Each row of the table belongs to one of 6 sheets that contain fluorine and shows its layer spacing and ionisation energy, as VASP calculates them with PBE+D3(BJ).

```
crystal                          form  layer spacing (Å)  ionisation energy (eV)
TiSnF8                       2 layers              4.127                    10.6
AgSO3F                       2 layers              5.707                     6.8
CuAuO4F2                     2 layers              4.233                     7.0
CdF2      parallel, F over a deeper F              4.297                     8.8
BiAsN2F2                     2 layers              6.152                     6.0
BaSnF4                       2 layers             10.863                     5.6
```

The ionisation energy and the layer spacing tend to move in opposite directions: a higher ionisation energy usually comes with a smaller layer spacing. The tendency does not hold for CdF2 and CuAuO4F2. Although CdF2 has a higher ionisation energy (8.8 eV against 7.0 eV), its layer spacing is larger than that of CuAuO4F2 (4.297 Å against 4.233 Å). The lowest ionisation energy belongs to BaSnF4 (5.6 eV), the highest ionisation energy to TiSnF8 (10.6 eV).